**Results for crystals that contain selenium: volume per atom and maximum atomic spin moment**

For 9 crystals that contain selenium, the volume per atom and maximum atomic spin moment were calculated with PBE+U, using VASP 6.6.1. The values are collected below.

```
crystal     structure  volume per atom (Å³)  max. spin moment of an atom (μB)
BaGd2Se4         Pnma                  30.1                              6.87
MnCdSe2            Cm                  28.4                              4.57
EuY2Se4          Pnma                  27.9                              6.74
V2InSe2O10         P1                  15.8                              1.88
Mn3SnSeO8        Fdd2                  14.1                              3.85
Mn2SeO4F2        C2/c                  11.9                              4.67
YCrSeO6         P-31c                  11.8                              2.89
Li2Mn3SeO8       R-3m                  11.2                              4.14
V2SeO6       P4_2/mnm                  10.8                              1.08
```

The maximum atomic spin moment is largest for BaGd2Se4 (6.87 μB) and smallest for V2SeO6 (1.08 μB). On the whole, the maximum atomic spin moment rises with the volume per atom: where the volume per atom is larger, the maximum atomic spin moment tends to be larger too. V2InSe2O10 and Li2Mn3SeO8 go the other way. Although the volume per atom of V2InSe2O10 is larger (15.8 Å³ versus 11.2 Å³), its maximum atomic spin moment of 1.88 μB is smaller than the 4.14 μB found for Li2Mn3SeO8. The 6 crystals that contain oxygen have a mean maximum atomic spin moment of 3.08 μB, the others one of 6.06 μB.